Here we look at 19 crystals of three elements. Their elastic constant C33, elastic constant C44 and elastic constant C13 were calculated with rev-vdW-DF2 in CP2K 2026.2 and are given in the table.

```
crystal	structure	C33 (GPa)	C44 (GPa)	C13 (GPa)
TiAlC2	P4/mmm	368	87	126.14
GaInN2	P-4m2	201	99	117.63
Sc2AlN3	P-3m1	476	141	88.22
GaInN2	R-3m	379	98	83.97
In2BP3	I-4m2	145	41	58.46
Al3AsP2	I-4m2	118	58	57.60
Zn2SeS	P-4m2	88	39	53.35
CaHfAs2	R-3m	125	63	48.64
CdHgS2	P3m1	87	11	39.65
Ge2SeS	R-3m	102	62	38.81
CdBi4Te7	P-3m1	40	20	23.69
BaMg2Sb2	P-3m1	66	26	19.75
Pt2SnS6	P-31m	25	8	17.42
TiSeS	P-3m1	39	6	15.87
Ti2Se3S	P3m1	39	5	15.74
KSnP	P6_3mc	43	17	15.04
TaNbS4	P-6m2	58	19	13.06
HfTeSe	P3m1	41	12	11.49
HfTaSe4	P-6m2	43	14	10.29
```

Crystals with a higher elastic constant C44 mostly have a higher elastic constant C33 as well. CdBi4Te7 and CdHgS2 go against this. Although CdBi4Te7 has the higher elastic constant C44 of the two, 20 GPa against 11 GPa, its elastic constant C33 is lower, 40 GPa against 87 GPa. The highest elastic constant C44 belongs to Sc2AlN3 (141 GPa). The lowest elastic constant C44 belongs to Ti2Se3S (5 GPa). If we split the table, the 3 crystals that contain nitrogen come to a mean elastic constant C44 of 113 GPa, compared with 30 GPa for the others.